### Crystals of space group P312 that contain oxygen: density and lattice parameter a

This table holds calculated values of the density and lattice parameter a for 16 crystals of space group P312 that contain oxygen. The calculations were done in SevenNet at the SevenNet-l3i5 level. The mean atomic mass is not a calculated result. It follows directly from the chemical formula.

```
crystal      density (g/cm³)  mean atomic mass (u)   a (Å)
TiGeO4                 2.288                 30.75  5.7218
Si3GeO8                2.362                 23.74  5.1317
LiNiClO6               3.505                 21.90  4.7460
LiNiBrO6               4.113                 26.84  4.8250
LiNiIO6                4.607                 32.06  4.9759
SrMnTeO6               4.836                 40.68  5.1465
LaTiAsO6               5.101                 39.74  5.0863
LaTiSbO6               5.351                 44.95  5.2748
AlGaCu2O4              5.550                 35.97  5.0973
SrMnWO6                5.610                 46.93  5.1447
SrBiSbO6               5.950                 57.15  5.5104
LaTiBiO6               6.154                 54.64  5.4258
LaTiTaO6               6.198                 51.52  5.2557
Pb2Sb3AsO12            6.538                 58.14  5.2851
GaBiTeO6               6.981                 55.81  5.2301
Zr3Hf3O2               9.766                105.14  5.6342
```

TiGeO4 has the largest lattice parameter a of the table, 5.7218 Å. At the other end is LiNiClO6, with 4.7460 Å. Crystals with a higher mean atomic mass mostly have a larger lattice parameter a as well, although this is a tendency rather than a strict rule. Compare GaBiTeO6 with TiGeO4. Although the mean atomic mass of GaBiTeO6 (55.81 u) is higher than that of TiGeO4 (30.75 u), the lattice parameter a of GaBiTeO6 (5.2301 Å) is smaller than that of TiGeO4 (5.7218 Å). The series LiNiClO6 4.7460 Å, LiNiBrO6 4.8250 Å, LiNiIO6 4.9759 Å changes only one element, taken from successive rows of one group. The lattice parameter a grows at every step. If we separate out the 3 crystals that contain lithium, their lattice parameter a averages 4.8490 Å. For the rest, the average is 5.3034 Å.